The table that follows reports the effective hole mass, mean nearest-neighbour distance and effective electron mass of 6 crystals that contain silicon, each calculated with LDA in SIESTA 5.4.2.

```
crystal,structure,hole mass (mₑ),mean nearest-neighbour distance (Å),electron mass (mₑ)
SiSnC2,P-6m2,0.523,1.9452,0.3
SiC,P6_3/mmc,0.559,1.7807,0.1
MgZnSi2O6,R3,2.124,1.8062,0.4
Li2SiO3,Cmc2_1,2.198,1.7124,0.6
SiGeSn2O8,I-4m2,2.501,1.7604,0.2
Zn4SiGeO8,I-4,3.590,1.7726,0.3
```

As a rule, though not without exceptions, a larger mean nearest-neighbour distance goes along with a smaller effective hole mass in this set. Compare Zn4SiGeO8 with Li2SiO3. The mean nearest-neighbour distance is larger for Zn4SiGeO8 (1.7726 Å against 1.7124 Å), but the effective hole mass of Zn4SiGeO8 is larger (3.590 mₑ against 2.198 mₑ). Among these crystals, SiSnC2 has the largest mean nearest-neighbour distance at 1.9452 Å, while Li2SiO3 has the smallest at 1.7124 Å. SiC and Zn4SiGeO8 have nearly the same mean nearest-neighbour distance (1.7807 Å and 1.7726 Å), but their effective hole mass differs clearly, at 0.559 mₑ and 3.590 mₑ.